The following table gathers 8 oxygen vacancies in crystals that contain oxygen. For each of them, the defect formation energy and outward shift of the neighbours were obtained by calculation with SevenNet-l3i5 in SevenNet.

```
crystal    crystal structure                                               defect  defect formation energy (eV)  mean outward shift of neighbours (Å)
Zr2HfTiO8                I-4            O vacancy (4-fold site), cell of 23 atoms                         5.588                                −0.084
MgZnO2                  R-3m                          O vacancy, cell of 27 atoms                         5.110                                −0.074
Zr3HfO8                I-42m  O vacancy (next to 1 Hf and 1 Zr), cell of 23 atoms                         5.992                                −0.069
Sr2NbRuO6               I4/m            O vacancy (6-fold site), cell of 29 atoms                         4.632                                −0.040
ZrO2                I4_1/amd                          O vacancy, cell of 29 atoms                         6.217                                 0.021
ZrHfO4                  Cmmm  O vacancy (next to 2 Hf and 1 Zr), cell of 23 atoms                         6.899                                 0.037
K2TaNbO6               Fm-3m                          O vacancy, cell of 29 atoms                         5.263                                 0.085
Sc2O3                   C2/m            O vacancy (site 1 of 5), cell of 44 atoms                         0.338                                 0.149
```

If one sorts the table by outward shift of the neighbours, the defect formation energy shows no clear pattern along the list. Of all the crystals in the table, the O vacancy in Sc2O3 has the largest outward shift of the neighbours, 0.149 Å, and the O vacancy in Zr2HfTiO8 the smallest, −0.084 Å. The defects are neutral, and their energies are for atoms exchanged with the pure elements.